For this table I ran the unnamed code with PBEsol on 13 crystals of three elements and took their bulk modulus and basal-plane Drude plasma energy from the output.

```json
[
  {"crystal": "TiTaRe2", "structure": "P4mm", "bulk modulus (GPa)": 261, "basal-plane Drude plasma energy (eV)": 6.0},
  {"crystal": "WGeC2", "structure": "P3m1", "bulk modulus (GPa)": 206, "basal-plane Drude plasma energy (eV)": 3.8},
  {"crystal": "Ta3WC2", "structure": "P3m1", "bulk modulus (GPa)": 286, "basal-plane Drude plasma energy (eV)": 4.4},
  {"crystal": "Ti3Cu2Mo", "structure": "P4/mmm", "bulk modulus (GPa)": 152, "basal-plane Drude plasma energy (eV)": 4.4},
  {"crystal": "Zr2TiIn", "structure": "P4/mmm", "bulk modulus (GPa)": 103, "basal-plane Drude plasma energy (eV)": 4.4},
  {"crystal": "TiAlRu", "structure": "I4mm", "bulk modulus (GPa)": 175, "basal-plane Drude plasma energy (eV)": 3.0},
  {"crystal": "CoAuSn4", "structure": "P4/mmm", "bulk modulus (GPa)": 89, "basal-plane Drude plasma energy (eV)": 5.0},
  {"crystal": "CuAuSn", "structure": "R-3m", "bulk modulus (GPa)": 102, "basal-plane Drude plasma energy (eV)": 7.5},
  {"crystal": "SrRhGe3", "structure": "I4mm", "bulk modulus (GPa)": 91, "basal-plane Drude plasma energy (eV)": 3.9},
  {"crystal": "TiTaAl2", "structure": "I4/mmm", "bulk modulus (GPa)": 144, "basal-plane Drude plasma energy (eV)": 4.9},
  {"crystal": "SrZn3Ga", "structure": "I4mm", "bulk modulus (GPa)": 59, "basal-plane Drude plasma energy (eV)": 5.7},
  {"crystal": "AlCo2Ge2", "structure": "P-3m1", "bulk modulus (GPa)": 157, "basal-plane Drude plasma energy (eV)": 4.3},
  {"crystal": "Ti2SiN", "structure": "R3m", "bulk modulus (GPa)": 195, "basal-plane Drude plasma energy (eV)": 5.7}
]
```

As far as I can tell, knowing the bulk modulus of a crystal in this set tells you little about its basal-plane Drude plasma energy. Although Zr2TiIn and CuAuSn are about level in bulk modulus, at 103 GPa and 102 GPa, they are well apart in basal-plane Drude plasma energy, at 4.4 eV and 7.5 eV.